Each row of the table is one of 7 point defects in crystals that contain aluminium. The columns give the maximum gap near the Fermi level, distance to the site's neighbours and change in volume per atom from r2SCAN+rVV10 calculations. The unnamed code was used for all of them.

```
crystal     crystal structure                      defect  max. gap near the Fermi level (eV)  mean distance to neighbours (Å)  change in volume (%)
AlAgO2               P6_3/mmc  Tl-doped, cell of 32 atoms                                1.53                            2.157                   5.6
Mg2Al3GaO8               R-3m  Ge-doped, cell of 28 atoms                                3.56                            2.047                   2.9
NbAlO4                   Pbcn  Hg-doped, cell of 48 atoms                                2.43                            2.183                   2.9
ScAlGaInO6                 R3  Zn-doped, cell of 40 atoms                                3.46                            2.060                   1.3
Zn3Al2Se6                  R3   S-doped, cell of 44 atoms                                2.41                            2.363                  -0.7
LaYAl2O6                  R32  Si-doped, cell of 40 atoms                                4.84                            1.796                  -0.9
ScAlBi2O6                  R3  Ge-doped, cell of 30 atoms                                1.42                            2.201                  -0.9
```

Crystals with a larger maximum gap near the Fermi level mostly have a smaller distance to the site's neighbours. This is a tendency, not a strict rule. Compare Hg-doped NbAlO4 with Tl-doped AlAgO2. The maximum gap near the Fermi level of Hg-doped NbAlO4 is larger, 2.43 eV against 1.53 eV. But the distance to the site's neighbours of Hg-doped NbAlO4 is larger, 2.183 Å against 2.157 Å.